## Calculated formation energy, volume per atom and density of states near the Fermi level of crystals that contain lithium

Here we give the formation energy, volume per atom and density of states near the Fermi level of 8 crystals that contain lithium. The values come from PBEsol calculations in VASP.

| crystal | structure | formation energy (eV/atom) | volume per atom (Å³) | DOS within 0.2 eV of the Fermi level (states/eV per atom) |
|---|---|---|---|---|
| Li3La2Ag | R-3m | 0.0044 | 22.96 | 1.146 |
| LiInPtPb | F-43m | -0.3332 | 18.90 | 0.326 |
| LiSiGe | R3m | -0.0687 | 18.58 | 0.287 |
| LiLaPbP2 | Pmmm | -0.7511 | 21.26 | 0.284 |
| LiAg5Pb2 | Pm | -0.0403 | 18.92 | 0.273 |
| Li4ZnAg2Sn | R3m | -0.3009 | 15.97 | 0.269 |
| Li2NbCuO4 | P-6m2 | -1.7764 | 11.35 | 0.269 |
| Li3NiC4 | Immm | 0.1953 | 9.86 | 0.125 |

- Li3La2Ag has the highest density of states near the Fermi level in the table, 1.146 states/eV per atom. Li3NiC4 has the lowest, 0.125 states/eV per atom.
- Crystals with a larger volume per atom mostly have a higher density of states near the Fermi level as well. There are exceptions.
- LiInPtPb and LiLaPbP2 are a counterexample. With 21.26 Å³ against 18.90 Å³, LiLaPbP2 has the larger volume per atom. But its density of states near the Fermi level is lower: 0.284 states/eV per atom, against 0.326 states/eV per atom for LiInPtPb.
- Split the table in two. The 3 crystals that contain silver have a mean density of states near the Fermi level of 0.563 states/eV per atom. The remaining ones average 0.258 states/eV per atom.